In this section I turn to 9 crystals of space group P3m1. Their density and mean nearest-neighbour distance, as listed below, come from calculations with MACE-MPA-0+D3(BJ) that I carried out in MACE. The column of mean atomic masses stands apart from the others: its values follow from the composition alone.

```
crystal    mean atomic mass (u)  density (g/cm³)  mean nearest-neighbour distance (Å)
ScAlN2                     25.0            3.415                               1.9366
MnZn4S5                    47.7            4.008                               2.3330
WSeS                       98.3            8.490                               2.4633
AlIn2AsP2                  65.6            4.432                               2.4949
Ga2InAs3                   79.8            5.333                               2.5022
Mo4Se7S                    80.7            6.704                               2.5128
In8Se5S3                   88.1            5.035                               2.6128
ZnCdTe2                   108.2            5.653                               2.7044
HgZnTe2                   130.3            6.801                               2.7199
```

There is a tendency, though not a strict one, for the mean atomic mass to increase with the mean nearest-neighbour distance. A counterexample: Ga2InAs3 (mean nearest-neighbour distance 2.5022 Å, mean atomic mass 79.8 u) and WSeS (mean nearest-neighbour distance 2.4633 Å, mean atomic mass 98.3 u). The mean nearest-neighbour distance of Ga2InAs3 is larger, yet its mean atomic mass is lower. Of the crystals in the table, HgZnTe2 has the largest mean nearest-neighbour distance, 2.7199 Å, and ScAlN2 the smallest, 1.9366 Å.